Here we turn to 10 crystals of space group R3m. Their volume per atom, density and formation energy, as listed in the table, come from calculations with revPBE performed in SIESTA.

| crystal | volume per atom (Å³) | density (g/cm³) | formation energy (eV/atom) |
|---|---|---|---|
| Si3Ge3C2 | 16.878 | 4.0 | 0.493 |
| Nb2Ge3C5 | 13.602 | 5.7 | 0.411 |
| Nb2Si3C5 | 12.266 | 4.5 | 0.050 |
| Al3Ga2Sb2As3 | 27.054 | 4.2 | −0.321 |
| Hg5Te2Se2S | 32.067 | 7.5 | −0.345 |
| Al8As4P3N | 21.009 | 3.1 | −0.529 |
| TaNb2VN4 | 10.481 | 9.4 | −1.021 |
| ZrTaNb2N4 | 11.258 | 9.5 | −1.223 |
| Si3GeO8 | 18.671 | 2.1 | −2.199 |
| TiSi3O8 | 19.341 | 1.9 | −2.657 |

Across these crystals, formation energy and density appear to vary independently of one another. The formation energy ranges from −2.657 eV/atom for TiSi3O8 to 0.493 eV/atom for Si3Ge3C2. Averaged over the 3 crystals that contain carbon, the formation energy is 0.318 eV/atom, whereas the others average −1.185 eV/atom.